The table lists 9 oxygen vacancies together with their maximum gap near the Fermi level and defect formation energy. All values were calculated with PBE in VASP.

```
crystal     crystal structure                                                                              defect  max. gap near the Fermi level (eV)  defect formation energy (eV)
BaZrO3                 P4/mmm  O vacancy (site 1 of 2), +1.5% biaxial strain in the (001) plane, cell of 29 atoms                                2.47                           6.5
NbAlPb2O6              P4/mmm                                 O vacancy (next to 1 Al and 1 Nb), cell of 29 atoms                                1.20                           5.0
ZnO                      Immm                  O vacancy, −1% biaxial strain in the (110) plane, cell of 31 atoms                                1.26                           3.9
LaCuO2                   R-3m                                                         O vacancy, cell of 31 atoms                                1.45                           5.1
MgAl4CdO8               F-43m                                 O vacancy (next to 3 Al and 1 Mg), cell of 27 atoms                                1.77                           6.6
TaNb2BiO10               Amm2                                           O vacancy (site 2 of 6), cell of 27 atoms                                1.56                          -0.9
ZnIn4CdO8               F-43m                                 O vacancy (next to 3 In and 1 Zn), cell of 27 atoms                                0.21                           3.6
AlGaIn2O6               P-6m2                                 O vacancy (next to 1 Ga and 3 In), cell of 39 atoms                                0.71                           4.2
CaLaAlO4                 I4mm                                          O vacancy (next to 2 Al), cell of 34 atoms                                2.35                           6.1
```

- There is a general trend between the maximum gap near the Fermi level and the defect formation energy. It is not strict, but a larger maximum gap near the Fermi level mostly means a higher defect formation energy.
- An exception to the trend: the O vacancy in TaNb2BiO10 has a larger maximum gap near the Fermi level than the O vacancy in NbAlPb2O6 (1.56 eV against 1.20 eV), but a lower defect formation energy (-0.9 eV against 5.0 eV).
- For the O vacancy in MgAl4CdO8 the defect formation energy is 6.6 eV, the highest value in the table. For the O vacancy in TaNb2BiO10 it is -0.9 eV, the lowest value.

The defects are neutral. Their energies are for atoms exchanged with the pure elements.